Listed below are 9 crystals of space group I4/mmm with their density and volume per atom, calculated in the unnamed code at the PBE level. The calculations do not determine the mean atomic mass, which the formula gives.

\begin{tabular}{lrrr}
\hline
crystal & mean atomic mass (u) & density (g/cm³) & volume per atom (Å³) \\
\hline
Sn2As2Se & 93.2 & 6.12 & 25.28 \\
TaMn2F2 & 65.8 & 8.61 & 12.68 \\
W2N & 127.2 & 17.47 & 12.09 \\
Ga3As & 71.0 & 6.03 & 19.56 \\
Si2S & 29.4 & 3.18 & 15.37 \\
TaSi3 & 66.3 & 7.48 & 14.71 \\
Yb2Ti & 131.3 & 7.07 & 30.83 \\
Y3S & 74.7 & 4.74 & 26.20 \\
HfB2 & 66.7 & 9.47 & 11.70 \\
\hline
\end{tabular}

Ordering the crystals by volume per atom shows that the density is generally lower where the volume per atom is larger. Yb2Ti and Si2S depart from this tendency. The volume per atom of Yb2Ti is larger (30.83 Å³ against 15.37 Å³), but its density is higher (7.07 g/cm³ against 3.18 g/cm³). The comparison of Yb2Ti and Si2S is decided by atomic mass. The atoms of Yb2Ti average 131.3 u, those of Si2S 29.4 u. Divided by the volume per atom, this still gives Yb2Ti the higher density, although its volume per atom is larger. The volume per atom is largest for Yb2Ti, at 30.83 Å³, and smallest for HfB2, at 11.70 Å³.